Band gap, electron affinity and ionisation energy of films with (11-20) faces

Table entries give the band gap, electron affinity and ionisation energy for 10 films with (11-20) faces. These values come from AM05 calculations carried out in SIESTA 5.4.2. The geometries used here come from an earlier relaxation with PBE.

| crystal | crystal structure | film | band gap (eV) | electron affinity (eV) | ionisation energy (eV) |
|---|---|---|---|---|---|
| Mg4CdSe5(11-20) | R3m | 4.3 Å | 3.05 | 3.13 | 6.18 |
| MgCdSe2(11-20) | P3m1 | 6.5 Å | 2.37 | 3.61 | 5.99 |
| GaInP2(11-20) | P3m1 | 4.0 Å | 1.94 | 3.52 | 5.47 |
| AlGa2InAs4(11-20) | R3m | 6.2 Å | 0.42 | 4.55 | 4.98 |
| Ga3SbAs2(11-20) | P3m1 | 6.3 Å | 0.34 | 4.46 | 4.79 |
| Si(11-20) | R-3 | 7.1 Å, H-capped | 1.36 | 3.40 | 4.75 |
| Ga2InSbAs2(11-20) | P3m1 | 8.6 Å | 0.98 | 3.75 | 4.73 |
| Si2GeSn(11-20) | P3m1 | 8.2 Å, H-capped | 1.35 | 3.19 | 4.54 |
| TiSi3C4(11-20) | P3m1 | 7.8 Å | 0.73 | 3.72 | 4.45 |
| Li3LaSeC(11-20) | P3m1 | 6.1 Å | 1.04 | 1.82 | 2.86 |

Where the electron affinity is larger, the band gap is mostly smaller. The tendency does not hold for MgCdSe2(11-20) and Li3LaSeC(11-20). Of the two, MgCdSe2(11-20) has the larger electron affinity, at 3.61 eV compared with 1.82 eV. Its band gap, however, is larger: 2.37 eV compared with 1.04 eV. The tendency is broken once more by GaInP2(11-20) in comparison with Si2GeSn(11-20). Of the two, GaInP2(11-20) shows the larger electron affinity, 3.52 eV as opposed to 3.19 eV. Its band gap of 1.94 eV is larger than that of Si2GeSn(11-20), which is 1.35 eV. Averaged over the 3 crystals that contain arsenic, the electron affinity is 4.25 eV. The remaining crystals average 3.20 eV.